## Ionisation energy, electron affinity and band gap for single layers

This table gives the ionisation energy, electron affinity and band gap of 11 single layers. The values come from PW91 calculations run in GPAW 26.7.0. The crystal structures had been relaxed with PBE before these calculations.

| crystal | ionisation energy (eV) | electron affinity (eV) | band gap (eV) |
|---|---|---|---|
| SnO | 5.19 | 2.1 | 3.05 |
| PbO | 4.35 | 1.8 | 2.50 |
| GeO | 5.25 | 3.2 | 2.02 |
| Pt3Se2S4 | 6.13 | 4.6 | 1.57 |
| GeSe | 4.65 | 3.5 | 1.18 |
| VReS4 | 5.61 | 4.6 | 1.06 |
| GeBiSbSe4 | 5.62 | 4.8 | 0.79 |
| Nb2InBiSe4S4 | 5.75 | 5.4 | 0.39 |
| ZrSnS4 | 6.66 | 6.3 | 0.31 |
| GeSnSe4 | 5.88 | 5.6 | 0.25 |
| SiGeSn2Se8 | 5.80 | 5.6 | 0.16 |

The largest value of the band gap is 3.05 eV, for SnO. The smallest is 0.16 eV, for SiGeSn2Se8. In most cases, the crystal with the larger band gap has the smaller electron affinity. Some pairs break this pattern. ZrSnS4 and SiGeSn2Se8 go against this tendency. ZrSnS4 has the larger band gap of the two (0.31 eV against 0.16 eV). Yet its electron affinity is larger (6.3 eV against 5.6 eV). The 3 crystals that contain oxygen have a mean band gap of 2.52 eV. The other crystals have a mean of 0.71 eV.